## Calculated formation energy and volume per atom for crystals of space group P4/nmm

This table gathers calculated formation energy and volume per atom for 7 crystals of space group P4/nmm. The calculations were done in GPAW with PBE+D3(BJ).

```
crystal,formation energy (eV/atom),volume per atom (Å³)
HfSiS,-1.321,16.3
BaSnF4,-3.128,17.5
GaAuS2,-0.318,17.6
GaAuSe2,-0.234,20.0
BaCuTeF,-1.927,22.6
InAs,0.017,23.2
GaAuTe2,-0.168,23.8
```

On the whole, the volume per atom goes up with the formation energy: where the formation energy is higher, the volume per atom tends to be larger too. The tendency does not hold everywhere. Compare GaAuS2 and BaCuTeF: the formation energy is -0.318 eV/atom for GaAuS2 and -1.927 eV/atom for BaCuTeF, while the volume per atom is 17.6 Å³ for GaAuS2 and 22.6 Å³ for BaCuTeF, so the volume per atom of GaAuS2 is smaller. Replacing one element by heavier members of its group, GaAuS2 17.6 Å³, GaAuSe2 20.0 Å³, GaAuTe2 23.8 Å³, raises the volume per atom each time. GaAuTe2 has the largest volume per atom here, 23.8 Å³, while HfSiS has the smallest volume per atom, 16.3 Å³.